Listed here are 9 elemental crystals together with their density and volume per atom, each obtained from a revPBE+D3(BJ) calculation in the unnamed plane-wave code.

```
crystal  structure  density (g/cm³)  volume per atom (Å³)
Rb             bcc              1.6                 89.56
Sb            R-3m              7.0                 28.88
In             hcp              7.4                 25.76
In          I4/mmm              7.4                 25.68
Ni             bcc              9.3                 10.48
Cu             fcc              9.6                 10.99
Ag             fcc             10.9                 16.49
Hf             hcp             13.6                 21.72
Hf             fcc             13.7                 21.70
```

The volume per atom ranges from 10.48 Å³ for Ni to 89.56 Å³ for Rb. Crystals with a higher density mostly have a smaller volume per atom. Hf (hcp) goes against this trend. Its density is higher than that of Ni, 13.6 g/cm³ against 9.3 g/cm³. Yet its volume per atom is larger, 21.72 Å³ against 10.48 Å³. The atoms of Hf (hcp) are heavier on average than those of Ni (178 u against 59 u). Because density is mean atomic mass over volume per atom, this explains why Hf (hcp) is denser despite its larger volume per atom.